# Computed volume per atom, transverse speed of sound and bulk modulus of selected crystals of space group Cm

Using SevenNet-0 in SevenNet, I worked out the volume per atom, transverse speed of sound and bulk modulus for 15 crystals of space group Cm, and these calculated values make up the table below.

\begin{tabular}{lrrr}
\hline
crystal & volume per atom (Å³) & transverse speed of sound (km/s) & bulk modulus (GPa) \\
\hline
MnFeNi & 10.649 & 3.51 & 292 \\
Sc2Al3InCu3O12 & 11.209 & 2.77 & 161 \\
Al3Co2Ag & 13.626 & 2.71 & 136 \\
Sc2TiSiO7 & 12.612 & 4.02 & 134 \\
Sc5InO9 & 11.678 & 3.48 & 132 \\
Zn2CuO3 & 12.190 & 2.21 & 128 \\
K3TaNb2O9 & 13.474 & 2.28 & 119 \\
Mg3CdO4 & 13.382 & 3.07 & 106 \\
CaMg2ZnCd2O6 & 14.682 & 2.47 & 96 \\
Si5Ge3PbC3 & 16.198 & 2.24 & 90 \\
AlGa3S6 & 19.594 & 2.65 & 65 \\
ZnCd4HgS6 & 25.322 & 1.79 & 54 \\
Mg5Se2S3 & 24.601 & 2.78 & 50 \\
NaYSeS & 24.594 & 2.43 & 41 \\
Ag2HgSiTe2SeO & 26.805 & 1.09 & 26 \\
\hline
\end{tabular}

On the whole, crystals with a larger volume per atom have a lower bulk modulus, although the pattern is not perfect. Al3Co2Ag and Zn2CuO3 are a case where the tendency fails, since Al3Co2Ag has the larger volume per atom (13.626 Å³ compared with 12.190 Å³) but a bulk modulus that is higher (136 GPa compared with 128 GPa). Likewise, ZnCd4HgS6 has a larger volume per atom than NaYSeS (25.322 Å³ and 24.594 Å³ respectively), but the bulk modulus of ZnCd4HgS6 is higher, with 54 GPa against 41 GPa.